### Point defects in crystals that contain selenium: density of states near the Fermi level, outward shift of the neighbours and maximum shift of a host atom

This entry collects 7 point defects in crystals that contain selenium. For each one, the density of states near the Fermi level, outward shift of the neighbours and maximum shift of a host atom were calculated with rev-vdW-DF2, and the runs were done in Quantum ESPRESSO.

\begin{tabular}{lrrrrr}
\hline
crystal & crystal structure & defect & DOS within 0.4 eV of the Fermi level (states/eV per atom) & mean outward shift of neighbours (Å) & max. shift of a host atom (Å) \\
\hline
ZrPtSe3S & P3m1 & Zr vacancy, cell of 23 atoms & 0.44 & 0.0 & 0.1 \\
TiWSe4 & P-6m2 & Se vacancy (next to 3 Ti), cell of 23 atoms & 0.30 & 0.3 & 0.7 \\
Hf2TeSeS2 & Pm & Te vacancy, cell of 23 atoms & 0.37 & 0.3 & 0.3 \\
TiMo3Te6Se2 & P3m1 & Se vacancy (next to 3 Ti), cell of 35 atoms & 0.20 & 0.9 & 2.2 \\
NbMoSe2S2 & P3m1 & Se vacancy (site 1 of 4), cell of 35 atoms & 0.45 & 0.0 & 0.1 \\
HfMoTeSe3 & P3m1 & Se-on-Hf antisite, cell of 24 atoms & 0.29 & 0.1 & 0.2 \\
NbW3Se7S & P3m1 & W-on-Se antisite (site 7 of 7), cell of 36 atoms & 0.29 & -0.3 & 0.3 \\
\hline
\end{tabular}

At 0.45 states/eV per atom, the Se vacancy in NbMoSe2S2 tops the table in density of states near the Fermi level, while the Se vacancy in TiMo3Te6Se2 sits at the bottom with 0.20 states/eV per atom. By and large, the density of states near the Fermi level and the maximum shift of a host atom move in opposite directions here: where the density of states near the Fermi level is higher, the maximum shift of a host atom is usually smaller. The Se vacancy in TiWSe4 runs against this trend. Its density of states near the Fermi level is higher than that of the Se-on-Hf antisite in HfMoTeSe3 (0.30 states/eV per atom against 0.29 states/eV per atom), yet its maximum shift of a host atom is larger (0.7 Å against 0.2 Å). Averaged over the 4 crystals that contain sulfur, the density of states near the Fermi level is 0.39 states/eV per atom, compared with 0.26 states/eV per atom for the rest.